## Values of mean nearest-neighbour distance and minimum optical phonon frequency for crystals that contain arsenic

This table gives calculated mean nearest-neighbour distance and minimum optical phonon frequency for 12 crystals that contain arsenic. The calculations used MACE-MPA-0 and were run in MACE.

\begin{tabular}{lrr}
\hline
crystal & mean nearest-neighbour distance (Å) & min. optical phonon at Γ (cm⁻¹) \\
\hline
NbGeAsO6 (P312) & 1.9525 & -122 \\
Al5Ga5As2C6 (P3m1) & 2.0637 & 29 \\
Al4Ga4As5N3 (Pm) & 2.1494 & 52 \\
InBAsP (R3m) & 2.1677 & 77 \\
Al3In2As4N (Cm) & 2.3081 & 57 \\
AlGaAsP (Pmm2) & 2.4102 & 101 \\
Sc2AsO (R-3m) & 2.4510 & 94 \\
InNi6As (P4/mmm) & 2.5299 & 101 \\
Al4AsPSe3 (P-6m2) & 2.5461 & -60 \\
AlIn4As5 (R3m) & 2.6133 & 31 \\
InSbAsP (Pmm2) & 2.7202 & -119 \\
Rb5Sr2As3 (I4/mmm) & 3.4736 & 32 \\
\hline
\end{tabular}

A similar mean nearest-neighbour distance, 2.5299 Å for InNi6As and 2.5461 Å for Al4AsPSe3, does not imply a similar minimum optical phonon frequency here, since the values are 101 cm⁻¹ and −60 cm⁻¹. For the crystals listed, the minimum optical phonon frequency varies without any clear dependence on the mean nearest-neighbour distance.

Imaginary phonon frequencies appear in the table with a negative sign. Their presence means that the structure, as given, is not stable.